**Summary of substitution energy, distance to the site's neighbours and change in volume per atom for point defects in crystals that contain copper**

We calculated the substitution energy, distance to the site's neighbours and change in volume per atom of 7 point defects in crystals that contain copper with PBEsol, using VASP 6.6.1, and the results are given below.

| crystal | crystal structure | defect | substitution energy (eV) | mean distance to neighbours (Å) | change in volume (%) |
|---|---|---|---|---|---|
| Al2CuAg | P4mm | Li-doped, cell of 32 atoms | -0.47 | 2.770 | -0.642 |
| Cu2ZnSnSe4 | I-42m | Br-doped, cell of 32 atoms | 0.24 | 2.674 | 1.426 |
| Al3Cu2 | I4/mmm | Ge-doped, cell of 25 atoms | 0.30 | 2.796 | 0.456 |
| Cu2ZnSnS4 | I-42m | Co-doped, cell of 32 atoms | 0.84 | 2.212 | -0.053 |
| Al3Cu2Ir | Cmmm | Ge-doped, cell of 24 atoms | 1.46 | 2.770 | 0.702 |
| GaCuO2 | P6_3/mmc | Sn-doped, cell of 32 atoms | 2.42 | 2.098 | 4.080 |
| NbCuO3 | R-3c | Mo-doped, cell of 40 atoms | 2.69 | 1.963 | -0.508 |

- The substitution energy ranged from -0.47 eV for Li-doped Al2CuAg to 2.69 eV for Mo-doped NbCuO3.
- A larger distance to the site's neighbours tended to go with a lower substitution energy.
- Ge-doped Al3Cu2 and Li-doped Al2CuAg went against this. Ge-doped Al3Cu2 had the larger distance to the site's neighbours, 2.796 Å against 2.770 Å, but its substitution energy, 0.30 eV, was higher than the -0.47 eV of Li-doped Al2CuAg.
- Across the table, the 3 crystals that contain aluminium had a mean substitution energy of 0.43 eV, and the others one of 1.55 eV.